The data set contains 8 films with (11-20) faces. For each, the work function and density of states near the Fermi level were calculated with HSE06, using the unnamed code. The crystal structures were relaxed beforehand with r2SCAN.

| crystal | crystal structure | film | work function (eV) | DOS within 0.2 eV of the Fermi level (states/eV per atom) |
|---|---|---|---|---|
| AgPtBi2(11-20) | P-3m1 | 8.9 Å | 4.4 | 0.36 |
| Al3Ni2(11-20) | P-3m1 | 4.0 Å | 4.6 | 0.49 |
| SrPdP(11-20) | P6_3/mmc | 6.1 Å | 3.1 | 0.43 |
| MoGeO2(11-20) | R-3m | 5.6 Å | 4.3 | 0.22 |
| ScTe(11-20) | NiAs type | 6.1 Å | 3.2 | 0.45 |
| V6Mo(11-20) | R-3 | 16.7 Å | 4.1 | 0.98 |
| Zr2S(11-20) | CdI2 type | 14.1 Å | 3.2 | 0.37 |
| VGe2(11-20) | P6_222 | 4.0 Å | 4.5 | 0.46 |

In this table, the work function and the density of states near the Fermi level show no clear relation.